# Crystals of space group Cmcm: density, formation energy and volume per atom

Here we list 10 crystals of space group Cmcm together with their density, formation energy and volume per atom. The values are results of PET-OMat-S calculations that we run in UPET. The formula gives the mean atomic mass, so no calculation enters it.

```
crystal   mean atomic mass (u)  density (g/cm³)  formation energy (eV/atom)  volume per atom (Å³)
CrB                      31.40              6.3                      −0.531                  8.33
ScZnNi                   56.34              6.0                      −0.477                 15.59
CeFeNiSi                 70.69              7.3                      −0.570                 16.18
FeHSe2                   53.70              5.3                      −0.060                 16.73
Nb3Ru                    94.95              9.2                      −0.127                 17.18
ScZnPd                   72.25              6.9                      −0.708                 17.49
Li2AgSb                  60.88              4.9                      −0.418                 20.77
LaTiGe2                  83.01              6.3                      −0.692                 21.91
Ge3Pb                   106.27              6.2                       0.154                 28.52
Na2LiTe3                 72.62              3.9                      −0.690                 30.69
```

The volume per atom ranges from 8.33 Å³ for CrB to 30.69 Å³ for Na2LiTe3. As a rule, where the volume per atom is larger, the mean atomic mass is higher too. One departure is seen for Li2AgSb, whose volume per atom of 20.77 Å³ is larger than the 17.18 Å³ of Nb3Ru, while its mean atomic mass of 60.88 u is lower than the 94.95 u of Nb3Ru.